**Current results on work function, density of states near the Fermi level and mean nearest-neighbour distance for films with (101) faces**

I have now computed work function, density of states near the Fermi level and mean nearest-neighbour distance for 15 films with (101) faces with PBEsol, running VASP 6.6.1, and the results are collected in the following table.

| crystal | crystal structure | film | work function (eV) | DOS within 0.2 eV of the Fermi level (states/eV per atom) | mean nearest-neighbour distance (Å) |
|---|---|---|---|---|---|
| Hf2Ge(101) | I4/mcm | 10.2 Å | 3.605 | 0.66 | 2.735 |
| BaIr2P2(101) | I4/mmm | 7.5 Å | 3.951 | 0.26 | 2.470 |
| BaNi2As2(101) | I4/mmm | 7.7 Å | 4.053 | 0.67 | 2.488 |
| PdPb2(101) | I4/mcm | 11.1 Å | 4.075 | 0.48 | 2.840 |
| ZnIn2(101) | I4/mcm | 6.3 Å | 4.123 | 0.52 | 2.785 |
| Ta2Si(101) | I4/mcm | 7.8 Å | 4.127 | 0.80 | 2.566 |
| Hf3AlGe2(101) | – | 8 Å, Al at the surface | 4.215 | 0.41 | 2.686 |
| Ta2Co(101) | I4/mcm | 7.6 Å | 4.385 | 1.12 | 2.466 |
| BaCu2BiAs(101) | – | 8 Å, Bi at the surface | 4.487 | 0.52 | 2.617 |
| RuSn2(101) | I4/mcm | 6.4 Å | 4.489 | 0.70 | 2.672 |
| LaNi2As2(101) | I4/mmm | 3.8 Å | 4.492 | 0.70 | 2.394 |
| Pt2Si(101) | I4/mmm | 13.1 Å | 5.012 | 0.27 | 2.402 |
| NiRuSi4(101) | P4/mmm | 6.4 Å | 5.066 | 0.42 | 2.308 |
| FeO(101) | P4_2/mmc | 4.8 Å | 5.187 | 0.65 | 1.865 |
| AgO(101) | P4_2/mmc | 5.6 Å | 5.690 | 0.45 | 2.036 |

Broadly, a crystal with a larger mean nearest-neighbour distance has a smaller work function in these results. The trend fails for Hf3AlGe2(101) and BaIr2P2(101). Hf3AlGe2(101) leads in mean nearest-neighbour distance, 2.686 Å to 2.470 Å, and yet its work function of 4.215 eV is larger than the 3.951 eV of BaIr2P2(101). I find the largest mean nearest-neighbour distance for PdPb2(101), at 2.840 Å, and the smallest mean nearest-neighbour distance for FeO(101), at 1.865 Å.